For 11 sheets that contain sulfur I calculated the effective hole mass and ionisation energy with r2SCAN, using VASP, and collected the results below. The crystal structures were relaxed with PBE+D3(BJ) beforehand.

| crystal | form | hole mass (mₑ) | ionisation energy (eV) |
|---|---|---|---|
| MoS2 | 5 layers | 0.652 | 5.400 |
| HfSeS | 2 layers | 0.218 | 6.077 |
| SnSeS | 2 layers | 0.441 | 6.347 |
| Bi2S2O | 2 layers | 0.102 | 5.125 |
| PtS2 | 3 layers | 0.898 | 5.613 |
| Mo2SeS3 | 2 layers | 1.218 | 5.818 |
| WTeS | 2 layers | 1.077 | 4.798 |
| Pd3P2S8 | 2 layers | 1.165 | 6.559 |
| HfSn2S6 | 2 layers | 0.407 | 6.896 |
| WS2 | single layer | 0.409 | 5.880 |
| HfS2 | 2 layers | 0.276 | 6.644 |

Of all the crystals here, Bi2S2O has the smallest effective hole mass, 0.102 mₑ, and Mo2SeS3 the largest, 1.218 mₑ. There is no clear trend linking ionisation energy to effective hole mass among these crystals. 3 of the crystals contain hafnium. Their effective hole mass averages 0.300 mₑ, while the others come to 0.745 mₑ.